We calculate the densities of 10 crystals that contain silver. We use AM05 and run the calculations in Quantum ESPRESSO. The table below shows the results. The mean atomic mass is not a calculated result. It follows from the formula alone.

```
crystal	structure	density (g/cm³)	mean atomic mass (u)
Al2CuAg	P-6m2	6.367	56.34
Ag3Pt	Cu3Au type	13.386	129.67
LiAg	CsCl type	6.310	57.41
BaAg2S2	P-3m1	6.018	83.44
ZrZnAg2Se4	I-42m	5.560	86.03
Al2NiAg	P-6m2	6.473	55.13
ZrZnCuAgSe4	I-4	5.568	80.49
Al2CoAg	Heusler	6.813	55.19
NiCuAgSn	F-43m	9.792	87.20
BaAg2O2	P-3m1	7.589	77.01
```

The density ranges from 5.560 g/cm³ for ZrZnAg2Se4 to 13.386 g/cm³ for Ag3Pt. The mean atomic mass neither rises nor falls in any clear way with the density here.